Crystals of space group Pna2_1 compared by band gaps

Using GPAW 26.7.0 at the r2SCAN level, we have calculated the band gaps of 6 crystals of space group Pna2_1, and the table below sets them side by side. The starting point for these calculations was a set of structures already relaxed with PBEsol. Only the mean atomic mass stands apart from the calculated values, because it is determined by the formula.

| crystal | band gap (eV) | mean atomic mass (u) |
|---|---|---|
| SiO2 | 6.381 | 20.0 |
| CsAlSiO4 | 5.464 | 36.0 |
| LiGaO2 | 4.021 | 27.2 |
| NbAsO4 | 3.177 | 38.6 |
| MgSiAs2 | 1.764 | 50.6 |
| MgSiSb2 | 1.020 | 74.0 |

- The band gap ranges from 1.020 eV for MgSiSb2 up to 6.381 eV for SiO2.
- The table suggests that the band gap generally runs against the mean atomic mass: crystals whose mean atomic mass is higher mostly have a band gap that is smaller.
- CsAlSiO4 is one case that doesn't fit. Its mean atomic mass of 36.0 u is higher than the 27.2 u of LiGaO2. Its band gap of 5.464 eV is larger than the 4.021 eV of LiGaO2.